Formation energy and volume per atom in a set of crystals that contain arsenic

This table gives calculated values of the formation energy and volume per atom for 9 crystals that contain arsenic, with every calculation done in VASP at the OFR2 level.

| crystal | structure | formation energy (eV/atom) | volume per atom (Å³) |
|---|---|---|---|
| Al2GaCd3As3Se3 | Cm | -0.56 | 25.046 |
| Al3Sb2As | Cmcm | -0.09 | 21.387 |
| Al4SbAs3 | Pm-3m | -0.14 | 19.497 |
| WAs2 | Pa-3 | 0.54 | 19.469 |
| Be2SiGeAs4 | I-4 | -0.23 | 19.257 |
| AlAs | NiAs type | -0.29 | 18.009 |
| WAs2 | C2/m | -0.09 | 16.878 |
| Ba2TaAsO6 | Fm-3m | -2.58 | 14.116 |
| Mo2AsN | Pmm2 | -0.19 | 13.069 |

The two ends of the range of volume per atom are Al2GaCd3As3Se3, with the largest volume per atom of 25.046 Å³, and Mo2AsN, with the smallest volume per atom of 13.069 Å³. Comparing the formation energy with the volume per atom, no clear relation between the two can be seen for these crystals. Taking only the 4 crystals that contain aluminium, the mean volume per atom is 20.985 Å³, while for the remaining crystals it is 16.558 Å³. This type of calculation does not reveal whether each of these crystals can be made, and some of them have only been proposed on paper.